Table of maximum atomic spin moment and gap between filled and empty levels for phosphorus-doped crystals that contain oxygen

This table contains calculated maximum atomic spin moment and gap between filled and empty levels for 10 phosphorus-doped crystals that contain oxygen. Method: r2SCAN. Program: VASP.

| crystal | crystal structure | defect | max. spin moment of an atom (μB) | gap between filled and empty levels (eV) |
|---|---|---|---|---|
| PbTiO3 | P4mm | P-doped, cell of 40 atoms | 0.19 | 0.09 |
| BaCu2O2 | I4_1/amd | P-doped, cell of 30 atoms | 0.21 | 0.23 |
| HfO2 | Pbca | P-doped, cell of 48 atoms | 0.31 | 0.94 |
| Zr2HfTiO8 | I-42m | P-doped, cell of 24 atoms | 0.32 | 0.35 |
| BeO | wurtzite | P-doped, cell of 72 atoms | 0.34 | 0.00 |
| CsIO3 | R3m | P-doped, cell of 45 atoms | 0.37 | 0.97 |
| CuPb2TeO6 | I4/m | P-doped, cell of 50 atoms | 0.62 | 0.03 |
| Na2Cu2TeO6 | C2/m | P-doped, cell of 44 atoms | 0.63 | 0.57 |
| ZnCr2O4 | I4_1/amd | P-doped, cell of 28 atoms | 2.88 | 0.54 |
| BiFeO3 | R3c | P-doped, cell of 30 atoms | 3.97 | 0.00 |

In this set, the maximum atomic spin moment shows no clear dependence on the gap between filled and empty levels. P-doped PbTiO3 has the smallest maximum atomic spin moment in the table, at 0.19 μB. The largest maximum atomic spin moment, 3.97 μB, is found for P-doped BiFeO3.